Using LDA in GPAW, the electron affinity, band gap and ionisation energy were calculated for 6 films with (110) faces that contain arsenic, and these values make up the table below. The geometries were not relaxed as part of these calculations, but had been relaxed beforehand with r2SCAN.

```
crystal        crystal structure                     film  electron affinity (eV)  band gap (eV)  ionisation energy (eV)
TiRhAs(110)         half-Heusler                    4.1 Å                     4.2           0.24                   4.459
Al3SbAs2(110)                  –  12 Å, Sb at the surface                     4.3           0.49                   4.787
AlAs(110)                      –  12 Å, As at the surface                     4.4           1.02                   5.392
Al3As2P(110)                   –   12 Å, P at the surface                     4.4           1.01                   5.436
InAs(110)            zinc blende                   17.2 Å                     4.6           0.33                   4.926
BAs(110)             zinc blende                    6.8 Å                     5.1           0.41                   5.501
```

In most cases, the crystals with a higher ionisation energy are also the ones whose electron affinity is larger, so the two properties tend to rise together. One exception can be seen when comparing Al3As2P(110) with InAs(110). Although Al3As2P(110) has the higher ionisation energy (5.436 eV against 4.926 eV), its electron affinity of 4.4 eV is smaller than that of InAs(110), which is 4.6 eV. Taking only the 3 crystals that contain aluminium, the mean electron affinity is 4.4 eV, while for the remaining crystals it is 4.6 eV.